**Results for point defects in crystals that contain potassium: distance to the site's neighbours and change in volume per atom**

The values of distance to the site's neighbours and change in volume per atom shown here for 8 point defects in crystals that contain potassium were obtained from calculations with SevenNet-l3i5, run in SevenNet 0.13.0.

| crystal | crystal structure | defect | mean distance to neighbours (Å) | change in volume (%) |
|---|---|---|---|---|
| KScO2 | R-3m | 14.3% Hf | 2.1237 | 1.699 |
| K2TaSbO6 | Fm-3m | N-doped, cell of 40 atoms | 1.9877 | 0.740 |
| KMgSb | P6_3mc | Te-doped, cell of 24 atoms | 2.8661 | 0.242 |
| KPd2O3 | R-3m | N-doped, cell of 24 atoms | 2.0117 | -0.481 |
| KLaTa2O6 | P4/mmm | P-doped, cell of 30 atoms | 2.2603 | 4.081 |
| K6BiSbS8 | Cm | 8.33% Sr | 3.6111 | -1.611 |
| KSb2 | C2/m | 8.33% Sr | 3.8032 | -1.341 |
| K2LiAlH6 | R-3m | Pt-doped, cell of 40 atoms | 1.7048 | 4.520 |

As a rule, though not without exceptions, the distance to the site's neighbours is smaller for crystals whose change in volume per atom is larger. A departure from this pattern is seen for P-doped KLaTa2O6 and N-doped K2TaSbO6. Their changes in volume per atom are 4.081 % and 0.740 %, so P-doped KLaTa2O6 has the larger change in volume per atom, but the distances to the site's neighbours are 2.2603 Å and 1.9877 Å, so the distance to the site's neighbours of P-doped KLaTa2O6 is larger.